# Crystals of three elements compared by maximum zone-centre phonon frequency without LO shift, Young's modulus and transverse speed of sound

Here we compare 13 crystals of three elements. We calculate their maximum zone-centre phonon frequency without LO shift, Young's modulus and transverse speed of sound with PBE, using VASP 6.6.1.

| crystal | structure | max. phonon at Γ, no LO shift (cm⁻¹) | Young's modulus (GPa) | transverse speed of sound (km/s) |
|---|---|---|---|---|
| K8Te3Se | Pm-3m | 140 | 18.20 | 1.72 |
| CdPb2Se3 | P-3m1 | 147 | 53.21 | 1.62 |
| MgZnSe2 | Pmc2_1 | 281 | 52.43 | 2.20 |
| TiAlRu2 | Heusler | 318 | 244.37 | 3.39 |
| ZrSiS | P4/nmm | 343 | 209.82 | 4.19 |
| TiAlCo2 | P4/mmm | 378 | 231.23 | 3.75 |
| AuPS4 | I-4 | 499 | 31.72 | 1.74 |
| CaZn3O4 | Amm2 | 563 | 71.99 | 2.44 |
| Sc5InN6 | R32 | 613 | 170.39 | 3.91 |
| ScAlN2 | P3m1 | 656 | 171.50 | 4.48 |
| Mg2ZrO4 | spinel | 742 | 163.03 | 3.89 |
| LuTaO4 | P2_1 | 766 | 219.43 | 2.96 |
| Si5SnC6 | Cm | 843 | 378.45 | 6.31 |

The maximum zone-centre phonon frequency without LO shift and the transverse speed of sound mostly go up together in this table. LuTaO4 and ZrSiS break the tendency. The maximum zone-centre phonon frequency without LO shift is higher for LuTaO4 (766 cm⁻¹, against 343 cm⁻¹), while the transverse speed of sound is lower for LuTaO4 (2.96 km/s, against 4.19 km/s). We find the highest maximum zone-centre phonon frequency without LO shift for Si5SnC6, at 843 cm⁻¹, and the lowest maximum zone-centre phonon frequency without LO shift for K8Te3Se, at 140 cm⁻¹.